# The minimum direct gaps of crystals of space group Cmmm

Using PBEsol in SIESTA, I worked out the minimum direct gaps for 10 crystals of space group Cmmm, and these calculated values make up the table below. All structures had first been relaxed with PBE, and these relaxed structures were then used for the calculations. Unlike the other columns, the mean atomic mass comes straight from the formula rather than from the calculations.

\begin{tabular}{lrr}
\hline
crystal & minimum direct gap (eV) & mean atomic mass (u) \\
\hline
HfSnO4 & 1.8 & 60.2 \\
Ba4Zr5PbO15 & 3.2 & 58.1 \\
Ba3Zr2SnO9 & 3.7 & 57.1 \\
Ba4Zr5SnO15 & 3.1 & 54.6 \\
Ba4SrZr5O15 & 3.2 & 53.3 \\
Ba4MgZr5O15 & 3.0 & 50.8 \\
Sc2TaNbO8 & 2.1 & 41.0 \\
La2ScAl3O9 & 2.5 & 36.5 \\
ZrTiO4 & 2.1 & 33.8 \\
HfSi3O8 & 3.1 & 32.6 \\
\hline
\end{tabular}

Looking at the minimum direct gap, the two ends of the range are Ba3Zr2SnO9 at 3.7 eV and HfSnO4 at 1.8 eV. For these crystals, the minimum direct gap and the mean atomic mass seem to vary independently of each other. The mean minimum direct gap is 3.2 eV for the 5 crystals that contain barium and 2.3 eV for all the others.